I calculated the outward shift of the neighbours and maximum shift of a host atom for 9 indium vacancies in crystals that contain phosphorus with PBE, using GPAW 26.7.0, and put the results in the table below.

```
crystal,crystal structure,defect,mean outward shift of neighbours (Å),max. shift of a host atom (Å)
AlInB2P4,R3m,"In vacancy, cell of 31 atoms",-0.520,0.73
In6Sb2As3P,P3m1,"In vacancy (site 5 of 6), cell of 35 atoms",-0.345,0.70
In6As5P,P3m1,"In vacancy (site 1 of 6), cell of 35 atoms",-0.336,0.40
In2AsP,P-4m2,"In vacancy, cell of 31 atoms",-0.196,0.34
AlIn3AsP3,Pm,"In vacancy (site 1 of 3), cell of 31 atoms",-0.167,0.29
In4As3P,R3m,"In vacancy (site 4 of 4), cell of 31 atoms",-0.230,0.25
Al3In3As5P,P3m1,"In vacancy (site 1 of 3), cell of 35 atoms",-0.130,0.18
AlIn2As2P,P3m1,"In vacancy (next to 1 As and 3 P), cell of 23 atoms",-0.166,0.18
InP,zinc blende,"In vacancy, cell of 31 atoms",-0.144,0.14
```

The outward shift of the neighbours and the maximum shift of a host atom tend to move in opposite directions here. Where the outward shift of the neighbours is larger, the maximum shift of a host atom is usually smaller. One exception is the In vacancy in In2AsP compared with the In vacancy in In4As3P: the outward shift of the neighbours of the In vacancy in In2AsP is larger (-0.196 Å against -0.230 Å), but its maximum shift of a host atom is larger, at 0.34 Å against 0.25 Å. The largest outward shift of the neighbours here belongs to the In vacancy in Al3In3As5P, at -0.130 Å. The smallest outward shift of the neighbours belongs to the In vacancy in AlInB2P4, at -0.520 Å.